# The change in volume per atom and distance to the site's neighbours of point defects in crystals that contain germanium

The following table gives calculated change in volume per atom and distance to the site's neighbours for 10 point defects in crystals that contain germanium. The calculations used PBEsol as implemented in Quantum ESPRESSO.

```
crystal      crystal structure                      defect  change in volume (%)  mean distance to neighbours (Å)
Si2GeC2                    R3m                      25% In                 10.16                            2.124
Si5GeN8                     Pm  In-doped, cell of 28 atoms                  4.99                            2.000
Ca2Ge2Sn                P4/mbm                    12.5% Sb                  2.81                            2.659
Ti3Co3Si2Ge              P-62m                    16.7% Sb                  2.73                            2.636
Si2GeN4                 P2_1/m  Se-doped, cell of 28 atoms                  1.77                            2.407
Ti3GeO8                   P2/m                     12.5% H                  0.75                            2.050
SiGeSn2O8                 Cmmm  Ga-doped, cell of 48 atoms                  0.60                            1.999
Ge5C3                    P-43m                     16.7% N                  0.14                            2.082
Pt2SiGe                     Pm                      25% Al                  0.13                            2.666
Si4Ge3                     R3m                     12.5% P                 -1.13                            2.323
```

Of all entries, the largest distance to the site's neighbours belongs to Pt2SiGe with 25% Al (2.666 Å) and the smallest distance to the site's neighbours to Ga-doped SiGeSn2O8 (1.999 Å). Across the table, the change in volume per atom and the distance to the site's neighbours vary without a recognizable connection.